## Computed values for films with (010) faces: mean nearest-neighbour distance, surface energy and work function

This table gives 8 films with (010) faces and their mean nearest-neighbour distance, surface energy and work function. All values come from PBE calculations run in GPAW 26.7.0.

| crystal | crystal structure | film | mean nearest-neighbour distance (Å) | surface energy (J/m²) | work function (eV) |
|---|---|---|---|---|---|
| AlAu(010) | P2_1/m | 3.5 Å | 2.48 | 0.88 | 4.177 |
| TaMo(010) | Cmmm | 14.0 Å | 2.75 | 2.53 | 4.634 |
| Pt2SiGe(010) | P2_1/m | 3.7 Å | 2.46 | 0.87 | 4.860 |
| W3Si4Ge2(010) | C2/m | 6.9 Å | 2.54 | 2.01 | 4.334 |
| AuPdSn8(010) | C222 | 5.9 Å | 2.80 | 0.26 | 4.118 |
| NiCu4Ag(010) | Cm | 7.4 Å | 2.52 | 1.39 | 4.503 |
| TiGe2(010) | Fddd | 10.8 Å | 2.63 | 1.29 | 4.540 |
| NbW(010) | Cmme | 4.6 Å | 2.67 | 2.69 | 4.509 |

The surface energy does not follow the mean nearest-neighbour distance in any clear way here. The mean nearest-neighbour distance of AuPdSn8(010) is 2.80 Å. This is the largest value in the table. The mean nearest-neighbour distance of Pt2SiGe(010) is the smallest, at 2.46 Å.